So we have 16 elemental crystals. For each, the table shows the density and volume per atom, calculated with revPBE+D4. The code was VASP 6.6.1.

```
crystal  structure  density (g/cm³)  volume per atom (Å³)
Co             hcp              9.3                 10.51
Al            C2/m              2.9                 15.64
P             Cmce              3.2                 15.83
Ga          I4/mmm              6.8                 17.10
Ti             bcc              4.6                 17.11
Au             bcc             18.9                 17.27
Ge        I4_1/amd              6.6                 18.33
Ga           Pm-3m              6.3                 18.48
Zr             hcp              6.5                 23.30
Ge          P4/mmm              4.8                 24.94
Sb             hcp              7.9                 25.49
Sb          I4/mmm              7.8                 25.86
Sn             bcc              7.5                 26.11
Cl            Cmce              2.2                 26.98
Sb            R-3m              6.9                 29.19
Te          P3_121              6.8                 31.36
```

Which crystal has the largest volume per atom? That's Te, at 31.36 Å³. The smallest belongs to Co, at 10.51 Å³. Sort by the volume per atom and look at the density. It jumps around. No clear relation. Here is the rule. Divide the mean atomic mass by the volume per atom. With u and Å³, multiply the result by 1.6605. That gives the density in g/cm³.